Volumes per atom of crystals that contain molybdenum

We calculate the volumes per atom of 13 crystals that contain molybdenum with LDA, using SIESTA, and collect the results in the table below. We take the mean atomic mass from the formula, not from the calculations.

| crystal | structure | volume per atom (Å³) | mean atomic mass (u) |
|---|---|---|---|
| VMoC2 | P-3m1 | 9.591 | 42.73 |
| CaMo6S8 | R-3 | 17.423 | 58.15 |
| TiTa2Nb2MoN6 | P-6 | 10.775 | 64.63 |
| ReMoS4 | P-3m1 | 16.516 | 68.40 |
| Ta2NbMoC4 | Cmm2 | 10.858 | 74.85 |
| HfMoN2 | P-6m2 | 10.540 | 75.61 |
| W3MoSe2S6 | Imm2 | 17.678 | 83.15 |
| TaMoSe4 | P2/m | 19.964 | 98.80 |
| WMoSe4 | P-6m2 | 19.634 | 99.28 |
| WMoSe4 | C2/m | 19.823 | 99.28 |
| PtMoSe4 | P3m1 | 20.457 | 101.15 |
| MoSb2 | Pnnm | 22.908 | 113.16 |
| W3Mo | P2/m | 15.396 | 161.87 |

Of all crystals in the table, MoSb2 has the largest volume per atom (22.908 Å³) and VMoC2 the smallest (9.591 Å³). The table shows a tendency for mean atomic mass and volume per atom to rise together. Compare W3Mo with TaMoSe4: W3Mo has the higher mean atomic mass, 161.87 u against 98.80 u, while its volume per atom of 15.396 Å³ is smaller than the 19.964 Å³ of TaMoSe4.

The calculations do not establish that each crystal can be made, and a few of them exist only on paper.